Calculations with AM05 in Elk 10.4.9 give the densities of states near the Fermi level of the 9 crystals that contain selenium shown in the table. The geometries used here come from an earlier relaxation with r2SCAN. The mean atomic mass follows from the formula alone and is not computed.

| crystal | structure | DOS within 0.2 eV of the Fermi level (states/eV per atom) | mean atomic mass (u) |
|---|---|---|---|
| Ag4TeSe5 | I4/m | 0.503 | 95.39 |
| CdSe | rock salt | 0.339 | 95.69 |
| Sr2PdSe3 | Immm | 0.516 | 86.43 |
| CdSe | NiAs type | 0.064 | 95.69 |
| AgAu3Se2 | R-3m | 0.468 | 142.79 |
| Cu4TeSe5 | I4/m | 0.515 | 77.66 |
| Au4TeSe5 | I4/m | 0.425 | 131.03 |
| CsNbSe3 | cubic perovskite | 0.477 | 92.55 |
| CdSnTeSe | P4/mmm | 0.225 | 109.42 |

A higher density of states near the Fermi level mostly goes with a lower mean atomic mass in this table. The trend does not hold for every pair. AgAu3Se2 has the higher density of states near the Fermi level (0.468 states/eV per atom against 0.064 states/eV per atom), yet its mean atomic mass is higher than that of CdSe (NiAs type) (142.79 u against 95.69 u).